Calculated outward shift of the neighbours and maximum gap near the Fermi level of point defects in crystals that contain oxygen

Calculations with PBE+D3(BJ) in CP2K 2026.2 yield the outward shift of the neighbours and maximum gap near the Fermi level of 9 point defects in crystals that contain oxygen, which the table collects.

| crystal | crystal structure | defect | mean outward shift of neighbours (Å) | max. gap near the Fermi level (eV) |
|---|---|---|---|---|
| CuAuO | Cmme | O vacancy, cell of 23 atoms | -0.36 | 0.6 |
| LiHO | – | H vacancy, sheet, cell of 23 atoms | 0.16 | 3.2 |
| Si2GeSnO8 | Cmmm | Ge-on-Si antisite, cell of 24 atoms | 0.08 | 2.2 |
| MgZn2O3 | P-3m1 | Zn vacancy, +3% biaxial strain in the (0001) plane, cell of 23 atoms | 0.13 | 1.7 |
| SiGe3O8 | C2 | O vacancy (site 3 of 4), cell of 23 atoms | -0.27 | 3.7 |
| RbKSn2O3 | R-3m | K-on-Rb antisite, +1% biaxial strain in the (0001) plane, cell of 28 atoms | -0.04 | 1.1 |
| Mg2ZnCdO4 | P4/mmm | Mg vacancy, cell of 31 atoms | 0.18 | 0.7 |
| GeSnO4 | Cmmm | O vacancy (next to 1 Ge and 2 Sn), cell of 23 atoms | -0.10 | 1.3 |
| In2CdO4 | spinel | Cd vacancy, cell of 27 atoms | 0.10 | 0.7 |

The table shows no clear relation between maximum gap near the Fermi level and outward shift of the neighbours. The largest outward shift of the neighbours in the table belongs to the Mg vacancy in Mg2ZnCdO4, the smallest outward shift of the neighbours to the O vacancy in CuAuO.